The minimum direct gaps of 19 crystals of two elements are tabulated below. I obtained them from calculations with HSE06, carried out in VASP. Before these calculations, all structures had been relaxed with PBEsol. Mean atomic masses are taken from the formulas, not from the calculations.

| crystal | structure | minimum direct gap (eV) | mean atomic mass (u) |
|---|---|---|---|
| BN | wurtzite | 10.0 | 12.41 |
| ZrO2 | P4_2/nmc | 5.8 | 41.07 |
| AlN | wurtzite | 5.6 | 20.49 |
| CaH2 | Pnma | 4.9 | 14.03 |
| SrI2 | fluorite | 4.0 | 113.81 |
| SnO2 | C222_1 | 3.9 | 50.24 |
| Y2O3 | P6/mmm | 3.7 | 45.16 |
| B6As | R-3m | 3.6 | 19.97 |
| CuCl | I4_1/amd | 2.8 | 49.50 |
| CdO | rock salt | 2.3 | 64.20 |
| NiO | P4_2/mmc | 2.3 | 37.35 |
| CuBr | P6_3/mmc | 2.1 | 71.72 |
| Si11Ge | P3m1 | 2.1 | 31.80 |
| Li3As | P6/mmm | 1.9 | 23.94 |
| NiAs2 | C2/c | 1.7 | 69.51 |
| Mg3As2 | Pn-3m | 1.5 | 44.55 |
| Si3Ge4 | R3m | 1.4 | 53.54 |
| MgB6 | Pm-3m | 1.3 | 12.74 |
| ScN | WC type | 0.9 | 29.48 |

I see no clear relation between minimum direct gap and mean atomic mass in this table. The minimum direct gap ranges from 0.9 eV for ScN to 10.0 eV for BN. Crystals that contain nitrogen (3 of them) average 5.5 eV in minimum direct gap, while the remaining ones average 2.8 eV.